Here are 9 crystals that contain vanadium. The columns show density, net spin moment per atom and mean nearest-neighbour distance. These are calculated values. The method is LDA, and the program is VASP. The mean atomic mass is not a calculated result. It follows from the formula.

\begin{tabular}{lrrrrr}
\hline
crystal & structure & density (g/cm³) & net moment per atom (μB) & mean nearest-neighbour distance (Å) & mean atomic mass (u) \\
\hline
VOF & Pnma & 5.100 & 0.67 & 1.99 & 28.6 \\
VOF & P2\_1/c & 4.939 & 0.67 & 1.98 & 28.6 \\
V2InO4 & spinel & 5.894 & 0.59 & 2.03 & 40.1 \\
VAlO3 & cubic perovskite & 4.657 & 0.40 & 1.92 & 25.2 \\
VO2 & I4\_1/amd & 4.464 & 0.31 & 1.88 & 27.6 \\
HfV2WO8 & Cmmm & 7.744 & 0.28 & 1.95 & 49.4 \\
VGaAg2Te4 & I-4 & 6.135 & 0.25 & 2.61 & 105.9 \\
HfNbV2O8 & P2/m & 6.494 & 0.24 & 1.94 & 41.8 \\
Hf2NbVO8 & Cmm2 & 7.671 & 0.17 & 1.98 & 52.4 \\
\hline
\end{tabular}

The mean atomic mass and the net spin moment per atom tend to move in opposite directions. A higher mean atomic mass usually comes with a smaller net spin moment per atom. An exception is VOF (Pnma) compared with VAlO3. Its mean atomic mass is higher: 28.6 u versus 25.2 u. Its net spin moment per atom is larger: 0.67 μB versus 0.40 μB. Consider the crystals that contain hafnium. There are 3 of them. On average their net spin moment per atom is 0.23 μB, against 0.48 μB for the others.